For 9 crystals of three elements, the mean nearest-neighbour distance, Poisson's ratio, Debye temperature and Fermi velocity given below were obtained from PBEsol calculations performed in the unnamed code.

```
crystal  structure  mean nearest-neighbour distance (Å)  Poisson's ratio  elastic Debye temperature (K)  mean Fermi velocity (×10⁵ m/s)
InAg2Au      P-3m1                                2.867           0.4097                         164.96                           10.38
Al2PtIr     P4/mmm                                2.615           0.3178                         366.32                            8.89
ZnNiAg2     P4/mmm                                2.715           0.3308                         320.76                            6.39
VMoN2         Pmm2                                2.091           0.2297                         872.16                            3.97
CuAg2Rh     P4/mmm                                2.695           0.3565                         297.24                            3.79
ZrTiGe2      P-6m2                                2.751           0.3189                         348.98                            3.58
TiCoAg2       P4mm                                2.588           0.3725                         280.78                            3.38
ZrRuN2      P4/mmm                                2.201           0.3681                         477.80                            3.29
MnGaCo2    Heusler                                2.439           0.3101                         485.02                            1.93
```

Across the table, mean nearest-neighbour distance and Debye temperature tend to run in opposite directions: crystals with a larger mean nearest-neighbour distance mostly have a lower Debye temperature. ZrTiGe2 and TiCoAg2 run counter to this trend. The mean nearest-neighbour distance is 2.751 Å for ZrTiGe2 and 2.588 Å for TiCoAg2, whereas the Debye temperature is 348.98 K and 280.78 K, so that the Debye temperature of ZrTiGe2 is higher despite its larger mean nearest-neighbour distance. The mean nearest-neighbour distance of InAg2Au, 2.867 Å, is the largest mean nearest-neighbour distance in the set. At the other end lies VMoN2, with 2.091 Å.